### Table of Young's modulus and Debye temperature for crystals of space group R3 that contain oxygen

For 14 crystals of space group R3 that contain oxygen, the Young's modulus and Debye temperature listed here were obtained from calculations with MACE-MPA-0, carried out in MACE 0.3.16. The mean atomic mass is not a result of the calculations. It follows directly from the chemical formula.

```
crystal       Young's modulus (GPa)  mean atomic mass (u)  elastic Debye temperature (K)
Al3FeO6                      284.46                  23.3                         816.32
CaSc2SnO6                    178.18                  34.5                         557.55
Mg2HfSiO6                    219.67                  35.1                         597.62
Sc2Al3In3O12                 212.94                  35.4                         586.85
Ga3InO6                      197.38                  42.0                         513.32
AlGa4In3O12                  197.00                  42.1                         513.85
Li4Ta3NbO12                  186.36                  42.8                         508.14
Y3Sc2In3O12                  163.69                  44.7                         471.12
ZnGeSn2O6                    125.40                  47.1                         393.46
LuY2ScO6                     181.68                  49.4                         475.96
K2BiSbO6                      72.80                  50.5                         307.48
BaSrLaRuO6                   107.82                  56.1                         347.34
GaIn2BiO6                    136.55                  60.4                         366.71
LiAgBi2O6                     80.36                  62.9                         276.34
```

The Debye temperature ranges from 276.34 K for LiAgBi2O6 to 816.32 K for Al3FeO6. In general, a higher Debye temperature is accompanied by a lower mean atomic mass, though the relation is not strict. The tendency does not hold for GaIn2BiO6 and K2BiSbO6. With a Debye temperature of 366.71 K, GaIn2BiO6 lies above K2BiSbO6 at 307.48 K, yet the mean atomic mass of GaIn2BiO6 is higher, with 60.4 u against 50.5 u. The 3 crystals that contain bismuth have a mean Debye temperature of 316.84 K, while the remaining crystals have a mean of 525.59 K.